Results for point defects in crystals that contain sulfur: maximum gap near the Fermi level and distance to the site's neighbours

For 11 point defects in crystals that contain sulfur we compute the maximum gap near the Fermi level and distance to the site's neighbours with r2SCAN+D3(BJ) in VASP 6.6.1. The table gives the values.

```
crystal     crystal structure                      defect  max. gap near the Fermi level (eV)  mean distance to neighbours (Å)
GaS                      R-3m                     7.14% C                                1.05                            2.012
Zr2Sn2SeS7               P3m1  Ga-doped, cell of 36 atoms                                0.81                            2.485
PtSnSe3S                   Pm                      25% Al                                0.37                            2.533
HgS                    P3_221                    16.7% Cd                                1.62                            2.545
TiS3                   P2_1/m  Hf-doped, cell of 32 atoms                                0.60                            2.590
As2S3                    C2/m                    8.33% Sn                                0.89                            2.631
HfS2                CdI2 type  Gd-doped, cell of 27 atoms                                1.41                            2.698
Sb2AsS2                  C2/m  Te-doped, cell of 30 atoms                                0.22                            2.820
Sb4Se3S3               P2_1/m                    6.25% Cd                                1.15                            2.835
ZrHfSeS3                 P3m1  Te-doped, cell of 24 atoms                                0.45                            2.874
Bi2S3                    R-3m                    4.76% Sb                                0.43                            2.986
```

HgS with 16.7% Cd gives the largest maximum gap near the Fermi level, 1.62 eV. At the other end, Te-doped Sb2AsS2 gives 0.22 eV. Comparing the distance to the site's neighbours with the maximum gap near the Fermi level, we see no consistent pattern. PtSnSe3S with 25% Al and HgS with 16.7% Cd have nearly the same distance to the site's neighbours (2.533 Å and 2.545 Å), but clearly different values of the maximum gap near the Fermi level (0.37 eV and 1.62 eV).